Below are 9 oxygen vacancies in crystals that contain oxygen. For each one, the table shows the maximum shift of a host atom, outward shift of the neighbours and defect formation energy that come out of our SevenNet-0 calculations in SevenNet 0.13.0.

| crystal | crystal structure | defect | max. shift of a host atom (Å) | mean outward shift of neighbours (Å) | defect formation energy (eV) |
|---|---|---|---|---|---|
| Ta6O | C2/m | O vacancy, cell of 27 atoms | 0.25 | -0.09 | 0.529 |
| SiGe3O8 | C2 | O vacancy (site 1 of 4), cell of 23 atoms | 0.44 | -0.28 | 3.435 |
| HfGeSn2O8 | Cmm2 | O vacancy (site 3 of 4), cell of 23 atoms | 0.77 | -0.18 | 3.912 |
| Sr3Ti2O7 | I4/mmm | O vacancy (site 3 of 3), cell of 47 atoms | 0.21 | 0.21 | 4.523 |
| BaSrTi2O6 | I4mm | O vacancy (6-fold site), cell of 39 atoms | 0.37 | 0.37 | 4.771 |
| Mg3CuO4 | Pm-3m | O vacancy (next to 6 Mg), cell of 31 atoms | 0.11 | 0.11 | 5.471 |
| Mg2CdO3 | I-4m2 | O vacancy (next to 4 Mg), cell of 29 atoms | 0.33 | 0.33 | 5.769 |
| LuTaSi2O8 | I-4 | O vacancy (site 1 of 2), cell of 23 atoms | 0.21 | -0.19 | 5.837 |
| NbO | Pm-3m | O vacancy, cell of 23 atoms | 0.24 | -0.24 | 6.012 |

The O vacancy in BaSrTi2O6 has the largest outward shift of the neighbours in the table, 0.37 Å, and the O vacancy in SiGe3O8 has the smallest, -0.28 Å. We find no clear link between outward shift of the neighbours and maximum shift of a host atom across this table.